**Screening of crystals that contain boron by volume per atom and net spin moment per atom**

We ran PBE calculations in VASP 6.6.1 for 11 crystals that contain boron. The table gives the resulting volume per atom and net spin moment per atom for each of them.

<table>
<tr><th>crystal</th><th>structure</th><th>volume per atom (Å³)</th><th>net moment per atom (μB)</th></tr>
<tr><td>LaNi3B</td><td>Imma</td><td>14.5</td><td>0.000</td></tr>
<tr><td>Ti3NbFe2B</td><td>Fd-3m</td><td>13.9</td><td>0.001</td></tr>
<tr><td>LaDyRu6BC3</td><td>P-6m2</td><td>13.0</td><td>0.419</td></tr>
<tr><td>Ti3Cr2Fe2B3</td><td>R-3m</td><td>12.2</td><td>0.000</td></tr>
<tr><td>Lu3Co11B4</td><td>P6/mmm</td><td>11.5</td><td>0.380</td></tr>
<tr><td>Nb2CoB2</td><td>P4/mnc</td><td>11.4</td><td>0.305</td></tr>
<tr><td>Mg2CrNi5B2</td><td>P4/mbm</td><td>11.2</td><td>0.389</td></tr>
<tr><td>NbCr2Ru3B3</td><td>Pmma</td><td>11.1</td><td>0.046</td></tr>
<tr><td>ScMn2Co5B2</td><td>P4/mbm</td><td>10.8</td><td>0.857</td></tr>
<tr><td>YCrB4</td><td>Pbam</td><td>9.8</td><td>0.000</td></tr>
<tr><td>MnB12C2</td><td>Imma</td><td>7.3</td><td>0.000</td></tr>
</table>

Sorting by net spin moment per atom leaves the volume per atom without a clear pattern. The 3 crystals that contain cobalt have a mean net spin moment per atom of 0.514 μB, compared with 0.107 μB for the rest.